# Crystals that contain tellurium: volume per atom and shear modulus

The volume per atom and shear modulus shown here for 10 crystals that contain tellurium were not measured but calculated, with optB88-vdW as implemented in SIESTA 5.4.2.

```
crystal     structure  volume per atom (Å³)  shear modulus (GPa)
HgTe         wurtzite                  36.6                  9.7
CdTe         wurtzite                  36.5                 10.4
HgTe           P3_121                  31.6                 18.3
HfTe2       CdI2 type                  31.3                 21.4
TaTe4          P4/mcc                  31.2                 23.0
Zn6Te2Se3S       P3m1                  24.6                 23.2
HfTe2            Pa-3                  30.1                 26.5
MoTeSe          P-6m2                  24.2                 31.0
ZnBeTeSe         P3m1                  23.2                 31.1
Y4PTe3          Pm-3m                  27.8                 34.0
```

Of the crystals in the table, HgTe (wurtzite) had the largest volume per atom, at 36.6 Å³, and ZnBeTeSe the smallest, at 23.2 Å³. A tendency was apparent for the volume per atom to be smaller in crystals whose shear modulus was higher.

An exception to this tendency was Y4PTe3: its shear modulus was higher than that of MoTeSe (34.0 GPa against 31.0 GPa), yet its volume per atom was larger (27.8 Å³ against 24.2 Å³). For the rest of the table the mean volume per atom was 32.2 Å³, whereas for the 3 crystals that contain selenium it was 24.0 Å³.